# Crystals of space group P4/nmm: density, band gap and mean nearest-neighbour distance

We calculated the density, band gap and mean nearest-neighbour distance of 7 crystals of space group P4/nmm. The method was r2SCAN+rVV10, and the program was VASP 6.6.1.

\begin{tabular}{lrrr}
\hline
crystal & density (g/cm³) & band gap (eV) & mean nearest-neighbour distance (Å) \\
\hline
CuBr & 5.571 & 1.319 & 2.50 \\
LuHS & 8.079 & 0.662 & 2.43 \\
CeRuPO & 7.500 & 0.000 & 2.33 \\
CdGeO2 & 6.309 & 1.567 & 2.17 \\
TaRuN & 13.725 & 0.000 & 2.14 \\
GeO & 5.414 & 1.006 & 2.05 \\
CdCuO2 & 6.927 & 0.000 & 2.05 \\
\hline
\end{tabular}

In this table, the density mostly falls as the band gap rises. A few crystals may depart from this. Compare LuHS with CdCuO2. The band gap is 0.662 eV for LuHS and 0.000 eV for CdCuO2. The density, however, is 8.079 g/cm³ for LuHS and 6.927 g/cm³ for CdCuO2, so that of LuHS is higher.